Calculations with LDA in GPAW 26.7.0 were carried out for 13 films that contain nitrogen. The table lists the resulting band gap and ionisation energy. The crystal structures had been relaxed with PBEsol beforehand.

| crystal | crystal structure | film | band gap (eV) | ionisation energy (eV) |
|---|---|---|---|---|
| GaNO4(100) | I-4 | 4.5 Å | 3.2 | 8.10 |
| Al2B3SbN6(11-20) | – | 9 Å, Sb at the surface | 3.0 | 5.15 |
| AlGaAsN(11-20) | R3m | 3.5 Å | 2.2 | 5.70 |
| SiGeN2O(010) | Cc | 5.6 Å | 2.2 | 6.46 |
| Al3B5As2N10(11-20) | – | 7 Å, As at the surface | 1.9 | 5.66 |
| GaN(110) | – | 10 Å, Ga at the surface | 1.7 | 6.16 |
| B2PN(11-20) | R3m | 5.8 Å | 1.1 | 5.55 |
| Al4As3N(10-10) | – | 14 Å, N at the surface | 0.8 | 5.00 |
| Ga4AsPN2(11-20) | – | 7 Å, P at the surface | 0.6 | 5.31 |
| GaInAsN(11-20) | P3m1 | 7.5 Å | 0.6 | 5.26 |
| AlIn3N4(10-10) | – | 12 Å, Al at the surface | 0.5 | 5.53 |
| AlGa2As2N(100) | I-4m2 | 3.7 Å | 0.4 | 4.95 |
| Ga2InN3(110) | – | 10 Å, In at the surface | 0.2 | 5.07 |

Of all entries, GaNO4(100) had the highest ionisation energy (8.10 eV) and AlGa2As2N(100) the lowest (4.95 eV). A higher ionisation energy mostly went together with a larger band gap. Against the tendency, GaN(110) shows a higher ionisation energy than Al2B3SbN6(11-20) (6.16 eV vs. 5.15 eV), while its band gap is smaller (1.7 eV vs. 3.0 eV). The ionisation energy of Al2B3SbN6(11-20) (5.15 eV) was close to that of Ga2InN3(110) (5.07 eV), while the band gap differed markedly, at 3.0 eV and 0.2 eV.